This table collects calculated density, mean nearest-neighbour distance and formation energy for 21 crystals of space group P-43m, obtained with PET-MAD-S 1.6 in UPET. The column for mean atomic mass is derived from the formula alone.

```json
[
  {"crystal": "Cu4SnN4", "mean atomic mass (u)": 47.7, "density (g/cm³)": 6.8, "mean nearest-neighbour distance (Å)": 2.02, "formation energy (eV/atom)": 0.700},
  {"crystal": "InB3As4", "mean atomic mass (u)": 55.9, "density (g/cm³)": 5.4, "mean nearest-neighbour distance (Å)": 2.20, "formation energy (eV/atom)": 0.175},
  {"crystal": "GaIn3N4", "mean atomic mass (u)": 58.8, "density (g/cm³)": 6.8, "mean nearest-neighbour distance (Å)": 2.04, "formation energy (eV/atom)": -0.223},
  {"crystal": "Mg3SbAsP4", "mean atomic mass (u)": 43.7, "density (g/cm³)": 3.1, "mean nearest-neighbour distance (Å)": 2.56, "formation energy (eV/atom)": -0.183},
  {"crystal": "Al4As3P", "mean atomic mass (u)": 45.5, "density (g/cm³)": 3.4, "mean nearest-neighbour distance (Å)": 2.42, "formation energy (eV/atom)": -0.640},
  {"crystal": "Ta4GeC3", "mean atomic mass (u)": 104.1, "density (g/cm³)": 10.6, "mean nearest-neighbour distance (Å)": 2.16, "formation energy (eV/atom)": 0.057},
  {"crystal": "Mg4SnN4", "mean atomic mass (u)": 30.2, "density (g/cm³)": 3.9, "mean nearest-neighbour distance (Å)": 2.08, "formation energy (eV/atom)": -0.453},
  {"crystal": "TaCu3S4", "mean atomic mass (u)": 62.5, "density (g/cm³)": 5.0, "mean nearest-neighbour distance (Å)": 2.32, "formation energy (eV/atom)": -0.747},
  {"crystal": "CuAg3I4", "mean atomic mass (u)": 111.8, "density (g/cm³)": 5.6, "mean nearest-neighbour distance (Å)": 2.70, "formation energy (eV/atom)": -0.387},
  {"crystal": "Al3BN4", "mean atomic mass (u)": 18.5, "density (g/cm³)": 3.3, "mean nearest-neighbour distance (Å)": 1.74, "formation energy (eV/atom)": -1.334},
  {"crystal": "Al4P3N", "mean atomic mass (u)": 26.9, "density (g/cm³)": 2.6, "mean nearest-neighbour distance (Å)": 2.13, "formation energy (eV/atom)": -0.767},
  {"crystal": "CuAg3Br4", "mean atomic mass (u)": 88.3, "density (g/cm³)": 5.2, "mean nearest-neighbour distance (Å)": 2.54, "formation energy (eV/atom)": -0.488},
  {"crystal": "K4SnS4", "mean atomic mass (u)": 44.8, "density (g/cm³)": 2.4, "mean nearest-neighbour distance (Å)": 2.77, "formation energy (eV/atom)": -1.182},
  {"crystal": "In4As3N", "mean atomic mass (u)": 87.3, "density (g/cm³)": 5.9, "mean nearest-neighbour distance (Å)": 2.39, "formation energy (eV/atom)": -0.191},
  {"crystal": "Si3Ge4Sn", "mean atomic mass (u)": 61.7, "density (g/cm³)": 4.4, "mean nearest-neighbour distance (Å)": 2.45, "formation energy (eV/atom)": 0.054},
  {"crystal": "LiGaF4", "mean atomic mass (u)": 25.4, "density (g/cm³)": 3.4, "mean nearest-neighbour distance (Å)": 1.79, "formation energy (eV/atom)": -2.908},
  {"crystal": "Ge4Sn3C", "mean atomic mass (u)": 82.3, "density (g/cm³)": 5.8, "mean nearest-neighbour distance (Å)": 2.30, "formation energy (eV/atom)": 0.398},
  {"crystal": "Al3GaSb4", "mean atomic mass (u)": 79.7, "density (g/cm³)": 4.5, "mean nearest-neighbour distance (Å)": 2.67, "formation energy (eV/atom)": -0.251},
  {"crystal": "InB3N4", "mean atomic mass (u)": 25.4, "density (g/cm³)": 5.2, "mean nearest-neighbour distance (Å)": 1.71, "formation energy (eV/atom)": -0.297},
  {"crystal": "LiAlF4", "mean atomic mass (u)": 18.3, "density (g/cm³)": 2.6, "mean nearest-neighbour distance (Å)": 1.72, "formation energy (eV/atom)": -3.529},
  {"crystal": "LiBF4", "mean atomic mass (u)": 15.6, "density (g/cm³)": 2.7, "mean nearest-neighbour distance (Å)": 1.50, "formation energy (eV/atom)": -3.143}
]
```

- The formation energy ranges from -3.529 eV/atom for LiAlF4 to 0.700 eV/atom for Cu4SnN4.
- The formation energy generally follows the density: a higher density mostly comes with a higher formation energy.
- The tendency does not hold for TaCu3S4 and Mg3SbAsP4. With 5.0 g/cm³ against 3.1 g/cm³, TaCu3S4 leads in density, while its formation energy of -0.747 eV/atom is lower than the -0.183 eV/atom of Mg3SbAsP4.
- For the 3 crystals that contain fluorine, the mean formation energy comes to -3.193 eV/atom. The remaining crystals average -0.320 eV/atom.